# Effective hole mass and band gap: values for crystals that contain sodium

Calculations with r2SCAN in VASP supplied the effective hole mass and band gap shown below for 7 crystals that contain sodium. The geometries were taken from an earlier relaxation with PBE. The column of mean atomic mass is fixed by the formula of each crystal and is not a computed result.

```
crystal,hole mass (mₑ),mean atomic mass (u),band gap (eV)
Na6BrCl5 (Cmmm),1.4,32.92,5.595
Na5Br4Cl (I4/mmm),1.3,47.00,4.951
Na2HCl (P4/mbm),1.1,20.61,3.338
Na2PtO3 (Fddd),1.9,48.18,1.763
Na3Li3P2 (P3m1),0.6,18.97,1.655
Na2VF6 (C2/m),7.4,23.43,0.708
KNa2SbI6 (P4/m),0.6,96.82,0.395
```

No consistent connection between the band gap and the effective hole mass can be seen among these crystals.